Calculated density of states near the Fermi level and work function for films that contain silicon

Each row of the table is one of 13 films that contain silicon, and the columns give the density of states near the Fermi level and work function. All values come from calculations with WC, run in SIESTA. The crystal structures had been relaxed with PBE before these calculations were made.

| crystal | crystal structure | film | DOS within 0.2 eV of the Fermi level (states/eV per atom) | work function (eV) |
|---|---|---|---|---|
| TiVCo2Si2(010) | P2_1/m | 7.3 Å | 1.179 | 4.359 |
| NiPdSi2(100) | P2_1 | 4.5 Å | 0.442 | 4.790 |
| TiSi(010) | Cmmm | 8.4 Å | 0.904 | 3.379 |
| CoNi2Si6(11-20) | P-3m1 | 3.8 Å | 0.433 | 4.481 |
| Ti3AlSi2(100) | – | 10 Å, Al at the surface | 0.690 | 3.006 |
| K2SiPbTe4(010) | C2/m | 10.5 Å | 0.354 | 3.752 |
| MoSi3C4(11-20) | P3m1 | 7.8 Å | 0.270 | 4.748 |
| ZrTiSi2(100) | Pmn2_1 | 5.6 Å | 0.543 | 3.691 |
| LaSi(010) | Pnma | 10.0 Å | 0.820 | 2.646 |
| NiSi(001) | Pnma | 5.6 Å | 0.607 | 4.189 |
| LaScSi(100) | I4/mmm | 6.5 Å | 1.489 | 2.554 |
| TaReSi4(100) | C2/m | 15.8 Å | 0.367 | 5.029 |
| Pt2SiGe(100) | Pmma | 7.5 Å | 0.284 | 5.015 |

TaReSi4(100) has the largest work function in this set, 5.029 eV, while LaScSi(100) has the smallest, 2.554 eV. Looking at the density of states near the Fermi level and the work function side by side, one tends to fall as the other rises. TiVCo2Si2(010) and Ti3AlSi2(100) go against this tendency. The density of states near the Fermi level of TiVCo2Si2(010) (1.179 states/eV per atom) is higher than that of Ti3AlSi2(100) (0.690 states/eV per atom), yet its work function (4.359 eV) is larger than the work function of Ti3AlSi2(100) (3.006 eV).